Below are calculated values of the maximum shift of a host atom and defect formation energy for 11 lithium interstitials in crystals that contain phosphorus. The method throughout was PET-OMat-S, run in UPET 0.3.1.

| crystal | crystal structure | defect | max. shift of a host atom (Å) | defect formation energy (eV) |
|---|---|---|---|---|
| BP | zinc blende | Li interstitial, cell of 55 atoms | 0.054 | 0.951 |
| Ga2AsP | R3m | Li interstitial, cell of 29 atoms | 0.062 | −0.247 |
| InP | zinc blende | Li interstitial, cell of 33 atoms | 0.074 | −0.652 |
| Ga6PN5 | P3m1 | Li interstitial, cell of 37 atoms | 0.095 | 0.629 |
| Al4GaInP6 | C222 | Li interstitial, cell of 25 atoms | 0.101 | −0.188 |
| NiSi3P4 | I-42m | Li interstitial, cell of 33 atoms | 0.125 | 0.336 |
| GaInSbP | Pmm2 | Li interstitial, cell of 33 atoms | 0.136 | −0.568 |
| GaP | R-3m | Li interstitial, cell of 29 atoms | 0.136 | −0.095 |
| NbP | I4_1md | Li interstitial, cell of 37 atoms | 0.171 | 1.011 |
| Al3PN2 | Imm2 | Li interstitial, cell of 31 atoms | 0.288 | 0.766 |
| CdP2 | Pna2_1 | Li interstitial, cell of 25 atoms | 0.310 | −0.258 |

The highest defect formation energy in the table belongs to the Li interstitial in NbP (1.011 eV), and the lowest to the Li interstitial in InP (−0.652 eV). Sorting by defect formation energy does not bring the maximum shift of a host atom into any recognisable order here. The defects are neutral, and their energies are for atoms exchanged with the pure elements.